Each row gives mean nearest-neighbour distance and surface energy for one of 11 films with (110) faces. The numbers were calculated with PET-MAD-S 1.6, using UPET.

```
crystal       crystal structure    film  mean nearest-neighbour distance (Å)  surface energy (J/m²)
CuCl(110)           zinc blende   9.6 Å                                2.262                  0.058
InBi(110)           zinc blende  19.4 Å                                2.915                  0.360
GaSb(110)           zinc blende  13.2 Å                                2.644                  0.570
SrF2(110)              fluorite   4.1 Å                                2.370                  0.608
CuSi2N3(110)             Cmc2_1  14.2 Å                                1.740                  1.670
HfTaC2(110)              P4/mmm   6.8 Å                                2.219                  1.743
Ti2CN(110)               P4/mmm   4.2 Å                                2.066                  1.798
TiCu(110)                P4/nmm   8.8 Å                                2.533                  2.148
Ta2AlCu(110)               Pmmm   9.3 Å                                2.724                  2.250
TiTaSi4(110)               F222   6.3 Å                                2.472                  2.655
Mo(110)                     bcc   8.9 Å                                2.635                  3.005
```

Sorting by surface energy does not bring any clear order into the mean nearest-neighbour distance. The highest surface energy in the table belongs to Mo(110), at 3.005 J/m². The lowest belongs to CuCl(110), at 0.058 J/m².